# Films that contain scandium: ionisation energy and surface energy

Ionisation energy and surface energy were calculated for 12 films that contain scandium with PBEsol in Quantum ESPRESSO and are collected below.

```
crystal          crystal structure    film  ionisation energy (eV)  surface energy (J/m²)
LiScS2(11-20)                P-6m2   8.7 Å                   5.121                    0.4
ScBS3(100)                   I-4m2   3.4 Å                   5.693                    0.5
ScAuO2(10-10)             P6_3/mmc   5.6 Å                   5.378                    0.7
ScZnAlO4(11-20)                R3m   4.9 Å                   5.877                    0.8
Sc2GaN3(001)                I4/mmm   6.6 Å                   3.470                    1.1
Sc3In2N5(110)               I4/mmm   6.8 Å                   4.126                    1.1
LiScO2(001)               P4_12_12   6.6 Å                   5.035                    1.3
ScInO3(11-20)                 P3m1   6.7 Å                   5.255                    1.4
Y2ScGaN4(11-20)                R3m   8.2 Å                   3.183                    2.1
Y2ScAlN4(010)                 C2/m   8.1 Å                   3.090                    2.3
Y2Sc3N5(100)                  C2/m   9.5 Å                   3.098                    2.8
Sc2AlN3(100)                  C2/m  13.8 Å                   4.123                    3.1
```

- Crystals with a higher surface energy mostly have a lower ionisation energy.
- Exception: ScZnAlO4(11-20) has the higher surface energy (0.8 J/m² vs 0.4 J/m² for LiScS2(11-20)), but its ionisation energy is higher (5.877 eV vs 5.121 eV).
- ScInO3(11-20) against Sc2GaN3(001) is a further case. The surface energy of ScInO3(11-20) is higher (1.4 J/m² against 1.1 J/m²), while its ionisation energy, at 5.255 eV, is higher than the 3.470 eV found for Sc2GaN3(001).
- The highest ionisation energy belongs to ScZnAlO4(11-20) (5.877 eV) and the lowest to Y2ScAlN4(010) (3.090 eV).
- 6 crystals contain nitrogen. Their mean ionisation energy is 3.515 eV, against 5.393 eV for the rest.